Exercise: comparing lattice thermal conductivity at 300 K, refractive index and static permittivity across crystals that contain oxygen

We start from a table of 7 crystals that contain oxygen. For each one it gives the lattice thermal conductivity at 300 K, refractive index and static permittivity, as calculated with PBEsol in VASP 6.6.1.

| crystal | structure | lattice thermal conductivity at 300 K (W/(m K)) | long-wavelength refractive index | static relative permittivity |
|---|---|---|---|---|
| NbGaO4 | I-4m2 | 6.4 | 2.33 | 27.89 |
| CdO2 | Pa-3 | 8.7 | 2.13 | 9.84 |
| HfSn3O8 | Cmmm | 25.3 | 2.13 | 14.47 |
| ScBO3 | R-3c | 15.1 | 1.99 | 14.38 |
| Si3SnO8 | Cmmm | 24.6 | 1.94 | 13.77 |
| BNO4 | I-4 | 71.0 | 1.82 | 6.35 |
| K2MoO4 | spinel | 1.4 | 1.69 | 6.41 |

The highest refractive index in the table is that of NbGaO4, at 2.33. At the other end stands K2MoO4, with 1.69. On the whole, a higher static permittivity goes with a higher refractive index in this table. Not every pair follows this. Although ScBO3 has a higher static permittivity than CdO2 (14.38 against 9.84), its refractive index is lower (1.99 against 2.13).